### Density of states near the Fermi level and substitution energy of indium-doped crystals

The 11 indium-doped crystals in the following table were each treated with rev-vdW-DF2 in VASP, and the table shows the calculated density of states near the Fermi level and substitution energy.

| crystal | crystal structure | defect | DOS within 0.4 eV of the Fermi level (states/eV per atom) | substitution energy (eV) |
|---|---|---|---|---|
| FeI2 | CdI2 type | In-doped, cell of 24 atoms | 0.91 | −0.942 |
| PtSe2 | CdI2 type | In-doped, cell of 27 atoms | 0.31 | 0.396 |
| SnO | P4/nmm | In-doped, cell of 32 atoms | 0.09 | 0.468 |
| ZnSiAsP | R3m | In-doped, cell of 28 atoms | 0.27 | 0.516 |
| AlCuSe2 | Amm2 | In-doped, cell of 36 atoms | 0.20 | 0.577 |
| NbSnS4 | P3m1 | In-doped, cell of 24 atoms | 0.24 | 2.056 |
| TiMoTe4 | P-6m2 | In-doped, cell of 24 atoms | 0.70 | 2.515 |
| ZrHfTe2Se2 | P-3m1 | In-doped, cell of 24 atoms | 0.29 | 2.706 |
| TiMoTe2S2 | P3m1 | In-doped, cell of 24 atoms | 0.37 | 3.048 |
| NbWTe2S2 | P-6m2 | In-doped, cell of 24 atoms | 0.70 | 3.286 |
| TiPtS4 | P-3m1 | In-doped, cell of 24 atoms | 0.22 | 3.463 |

The density of states near the Fermi level ranges from 0.09 states/eV per atom for In-doped SnO to 0.91 states/eV per atom for In-doped FeI2. In this table there is no clear relation between the substitution energy and the density of states near the Fermi level.

Only neutral defects are included, and the energies assume that atoms are exchanged with the pure elements.